Results for crystals of space group Pnma: band gaps

We calculated the band gaps of 8 crystals of space group Pnma with optB86b-vdW in VASP 6.6.1 and give the results in the table. Structural relaxation was done first, with r2SCAN, and the calculations here were run on the resulting structures. Mean atomic masses are given for comparison. They follow from the formula and are not an output of the calculations.

```json
[
  {"crystal": "TiO2", "band gap (eV)": 3.02, "mean atomic mass (u)": 26.6},
  {"crystal": "CsPbBr3", "band gap (eV)": 2.83, "mean atomic mass (u)": 116.0},
  {"crystal": "RbPbBr3", "band gap (eV)": 2.77, "mean atomic mass (u)": 106.5},
  {"crystal": "NaMnPO4", "band gap (eV)": 2.01, "mean atomic mass (u)": 24.7},
  {"crystal": "HfSi", "band gap (eV)": 0.00, "mean atomic mass (u)": 103.3},
  {"crystal": "NiGe", "band gap (eV)": 0.00, "mean atomic mass (u)": 65.7},
  {"crystal": "TiSi", "band gap (eV)": 0.00, "mean atomic mass (u)": 38.0},
  {"crystal": "ZrSi", "band gap (eV)": 0.00, "mean atomic mass (u)": 59.7}
]
```

The mean band gap is 0.00 eV for the 3 crystals that contain silicon and 2.13 eV for those that do not. Knowing the band gap of a crystal in this set says little about its mean atomic mass.